Below are bulk modulus and mean nearest-neighbour distance of 7 crystals that contain tin. They come from PBE calculations run in CP2K.

| crystal | structure | bulk modulus (GPa) | mean nearest-neighbour distance (Å) |
|---|---|---|---|
| GeSnO4 | F-43m | 80 | 1.771 |
| SnSiO4 | I-4m2 | 160 | 1.848 |
| InCuSn2P4 | I-4 | 62 | 2.416 |
| Si2GeSn | Fmm2 | 57 | 2.477 |
| SiGeSn2 | Imm2 | 48 | 2.550 |
| Si3Sn5 | P-43m | 48 | 2.683 |
| CdSnSeS | P4/mmm | 56 | 2.877 |

Crystals with a larger mean nearest-neighbour distance mostly have a lower bulk modulus. One exception involves CdSnSeS and SiGeSn2. Of the two, CdSnSeS has the larger mean nearest-neighbour distance, 2.877 Å to 2.550 Å. Its bulk modulus, at 56 GPa, is higher than the 48 GPa of SiGeSn2.